Calculated volume per atom, density and band gap of crystals that contain aluminium

For 14 crystals that contain aluminium, the table gives the volume per atom, density and band gap as BLYP+D3(BJ) calculations in SIESTA 5.4.2 yield them. Unlike the other columns, the mean atomic mass needs no calculation, since the formula fixes it.

| crystal | structure | volume per atom (Å³) | mean atomic mass (u) | density (g/cm³) | band gap (eV) |
|---|---|---|---|---|---|
| AlP | zinc blende | 20.483 | 28.98 | 2.3 | 1.811 |
| AlGa3TlN5 | R3m | 12.696 | 51.06 | 6.7 | 0.000 |
| AlGa3TlP5 | R3m | 21.926 | 59.54 | 4.5 | 0.398 |
| AlInSbAs | Pmm2 | 28.720 | 84.62 | 4.9 | 0.261 |
| Al2In2BiSbAs2 | Pmm2 | 29.474 | 95.52 | 5.4 | 0.000 |
| AlInBiAs | Pmm2 | 30.205 | 106.43 | 5.9 | 0.000 |
| AlIn3AsP3 | Aem2 | 25.235 | 67.41 | 4.4 | 0.876 |
| AlGa5N6 | Cm | 11.513 | 38.30 | 5.5 | 2.215 |
| AlSe | P6_3mc | 24.616 | 52.98 | 3.6 | 1.120 |
| AlGa3TlAs5 | R3m | 24.713 | 81.51 | 5.5 | 0.000 |
| Al2O3 | R-3c | 8.675 | 20.39 | 3.9 | 6.189 |
| AlGa3TlSb5 | R3m | 30.933 | 104.93 | 5.6 | 0.000 |
| AlIn3SbP3 | Aem2 | 26.651 | 73.27 | 4.6 | 0.268 |
| Al2Ga2SbAs3 | Amm2 | 24.490 | 67.49 | 4.6 | 0.434 |

AlGa3TlN5 has the highest density in the table, 6.7 g/cm³, and AlP the lowest, 2.3 g/cm³. Crystals with a larger band gap tend to have a lower density. Compare AlGa5N6 with AlGa3TlP5: the band gap of AlGa5N6, 2.215 eV, exceeds that of AlGa3TlP5, 0.398 eV, yet the density of AlGa5N6, 5.5 g/cm³, is higher than the 4.5 g/cm³ of AlGa3TlP5.